**Density, lattice parameter b and mean nearest-neighbour distance of crystals of space group Immm that contain carbon**

Here we compare density, lattice parameter b and mean nearest-neighbour distance for 6 crystals of space group Immm that contain carbon. The values come from calculations with r2SCAN+rVV10, run in the unnamed plane-wave code. The formula fixes the mean atomic mass. It is not an output of the calculations.

```
crystal  density (g/cm³)  b (Å)  mean atomic mass (u)  mean nearest-neighbour distance (Å)
HfTa6C7             14.3  4.480                  96.3                                2.229
Ta6NbC7             13.5  4.461                  90.2                                2.222
Ta6VC7              13.4  4.427                  87.2                                2.195
ZrTa6C7             13.3  4.490                  90.1                                2.228
Mg3BeC8              2.1  5.593                  14.8                                1.522
MgBe3C8              2.0  5.276                  12.3                                1.458
```

Lattice parameter b and density tend to move in opposite directions. Where the lattice parameter b is larger, the density is mostly lower. HfTa6C7 goes against this. Its lattice parameter b is larger than that of Ta6VC7, 4.480 Å against 4.427 Å. Yet its density is higher: 14.3 g/cm³ against 13.4 g/cm³. Mg3BeC8 has the largest lattice parameter b in the table, at 5.593 Å. Ta6VC7 has the smallest lattice parameter b, at 4.427 Å.